**Calculated volume per atom, density and formation energy of crystals that contain ruthenium**

For 7 crystals that contain ruthenium, the table gives the volume per atom, density and formation energy as calculated with PBEsol in VASP 6.6.1. Mean atomic masses are given by the formula of each crystal and are not calculated results.

<table>
<tr><th>crystal</th><th>volume per atom (Å³)</th><th>density (g/cm³)</th><th>mean atomic mass (u)</th><th>formation energy (eV/atom)</th></tr>
<tr><td>FeCoRuSi (F-43m)</td><td>11.640</td><td>8.70</td><td>61.0</td><td>-0.3648</td></tr>
<tr><td>Al6NiRh2Ru3 (Cmmm)</td><td>12.968</td><td>7.79</td><td>60.8</td><td>-0.8217</td></tr>
<tr><td>La2ScRuO6 (P4/mmm)</td><td>12.531</td><td>6.89</td><td>52.0</td><td>-2.7857</td></tr>
<tr><td>RuSi2 (P6/mmm)</td><td>13.115</td><td>6.64</td><td>52.4</td><td>0.1698</td></tr>
<tr><td>NiAgRu6 (P-6m2)</td><td>13.363</td><td>12.01</td><td>96.6</td><td>0.3682</td></tr>
<tr><td>NiCuRu4 (P-3m1)</td><td>12.780</td><td>11.40</td><td>87.8</td><td>0.1802</td></tr>
<tr><td>VRu (CsCl type)</td><td>13.095</td><td>9.64</td><td>76.0</td><td>-0.2179</td></tr>
</table>

The formation energy ranges from -2.7857 eV/atom for La2ScRuO6 to 0.3682 eV/atom for NiAgRu6. On the whole, a higher formation energy goes with a higher mean atomic mass. RuSi2 and FeCoRuSi depart from this pattern. The formation energy is higher for RuSi2 (0.1698 eV/atom) than for FeCoRuSi (-0.3648 eV/atom), yet the mean atomic mass of RuSi2, at 52.4 u, is lower than the 61.0 u found for FeCoRuSi.